### The defect formation energy and maximum shift of a host atom of point defects in crystals that contain germanium

Calculations with PET-OMat-S in UPET give the defect formation energy and maximum shift of a host atom of the 7 point defects in crystals that contain germanium collected in the table.

```
crystal      crystal structure                                                      defect  defect formation energy (eV)  max. shift of a host atom (Å)
Si3Ge4C                   P3m1           Ge-on-Si antisite (site 3 of 3), cell of 32 atoms                         0.054                           0.04
Si3Ge3N8                   P-6                         Si-on-Ge antisite, cell of 28 atoms                        −2.434                           0.09
Si4Ge                      R3m                           Li interstitial, cell of 31 atoms                         0.259                           0.10
W2Mo2Si5Ge3                 Pm  Si-on-W antisite (next to 4 Ge and 6 Si), cell of 24 atoms                         3.763                           0.15
MgZnSiGeO6                  R3                                Ge vacancy, cell of 39 atoms                         9.474                           0.37
GeC3                     P-4m2                                Ge vacancy, cell of 31 atoms                         5.120                           0.39
Si7Ge2C5                    Cm                  Si vacancy (site 7 of 7), cell of 27 atoms                         0.592                           0.43
```

The maximum shift of a host atom ranges from 0.04 Å for the Ge-on-Si antisite in Si3Ge4C to 0.43 Å for the Si vacancy in Si7Ge2C5. By and large, maximum shift of a host atom and defect formation energy rise together in this table, with a larger maximum shift of a host atom usually meaning a higher defect formation energy. An exception is the Si vacancy in Si7Ge2C5: its maximum shift of a host atom is larger than that of the Ge vacancy in MgZnSiGeO6 (0.43 Å against 0.37 Å), yet its defect formation energy is lower (0.592 eV against 9.474 eV).